Entries: 10 films with (100) faces. Columns: density of states near the Fermi level and work function, as calculated with BLYP in SIESTA. Before these runs, all structures were relaxed using PBEsol.

| crystal | crystal structure | film | DOS within 0.2 eV of the Fermi level (states/eV per atom) | work function (eV) |
|---|---|---|---|---|
| HfTi2(100) | C2/m | 4.8 Å | 1.57 | 3.20 |
| AlPb(100) | C2/m | 21.1 Å | 0.47 | 3.28 |
| TiNbO4(100) | I-4m2 | 3.9 Å | 0.39 | 3.60 |
| MnCoSi(100) | Pnma | 5.6 Å | 0.66 | 3.30 |
| TiGe2(100) | Fddd | 6.2 Å | 0.86 | 3.53 |
| WO2(100) | rutile | 7.4 Å | 0.39 | 5.75 |
| Pd2SiGe(100) | P2_1 | 14.8 Å | 0.34 | 4.15 |
| NiB(100) | Cmcm | 5.8 Å | 0.41 | 4.59 |
| MnFe6(100) | C2/m | 8.7 Å | 1.11 | 3.65 |
| LiSc(100) | P4/nmm | 8.0 Å | 1.16 | 1.96 |

The density of states near the Fermi level spans 0.34 states/eV per atom (Pd2SiGe(100)) to 1.57 states/eV per atom (HfTi2(100)). As a rule, though not without exceptions, a crystal with a higher density of states near the Fermi level has a smaller work function. Not every pair follows this. For MnFe6(100) the density of states near the Fermi level is 1.11 states/eV per atom, for AlPb(100) it is 0.47 states/eV per atom, yet the work function of MnFe6(100), at 3.65 eV, is larger than the 3.28 eV of AlPb(100).